This table lists electron affinity, surface energy and minimum direct gap for 18 films that contain gallium. All values were calculated with PBEsol in GPAW.

\begin{tabular}{lrrrrr}
\hline
crystal & crystal structure & film & electron affinity (eV) & surface energy (J/m²) & minimum direct gap (eV) \\
\hline
GaInSe2(100) & Pmn2\_1 & 4.0 Å & 4.519 & 0.179 & 1.17 \\
GaCuSeS(11-20) & P3m1 & 3.9 Å & 3.691 & 0.242 & 1.71 \\
Ga3Sb2As(100) & Imm2 & 4.2 Å & 3.883 & 0.487 & 1.36 \\
Ga2InAs3(100) & Imm2 & 4.1 Å & 3.673 & 0.516 & 1.67 \\
Ga4SbAs3(010) & Cm & 8.2 Å & 3.910 & 0.524 & 1.32 \\
Al2GaInSb4(010) & Cm & 8.8 Å & 4.094 & 0.543 & 1.00 \\
AlGa2Sb3(010) & Imm2 & 13.0 Å & 4.135 & 0.544 & 1.04 \\
Ga3Sb2P(11-20) & P3m1 & 8.3 Å & 3.900 & 0.551 & 1.12 \\
Al2Ga3Sb4As(010) & Cm & 8.6 Å & 4.106 & 0.583 & 0.86 \\
ZnGa2S4(101) & I-42m & 4.6 Å & 4.204 & 0.635 & 2.12 \\
AlGaInAs3(010) & Imm2 & 8.2 Å & 4.103 & 0.664 & 1.17 \\
GaAlAs2(010) & Cm & 10.0 Å & 3.996 & 0.670 & 1.58 \\
GaIn2AsP2(010) & Imm2 & 8.2 Å & 3.964 & 0.718 & 1.09 \\
GaIn2P3(010) & Imm2 & 12.1 Å & 3.863 & 0.764 & 1.19 \\
Al2GaAs3(100) & Imm2 & 6.0 Å & 5.056 & 0.822 & 0.64 \\
AlGa5P6(010) & Cm & 11.5 Å & 4.327 & 0.907 & 1.67 \\
SrGaSiH(11-20) & P3m1 & 8.3 Å & 3.549 & 0.926 & 0.66 \\
VGaC2(11-20) & R3m & 6.5 Å & 3.906 & 1.983 & 0.68 \\
\hline
\end{tabular}

Sorting by electron affinity gives no clear order in minimum direct gap.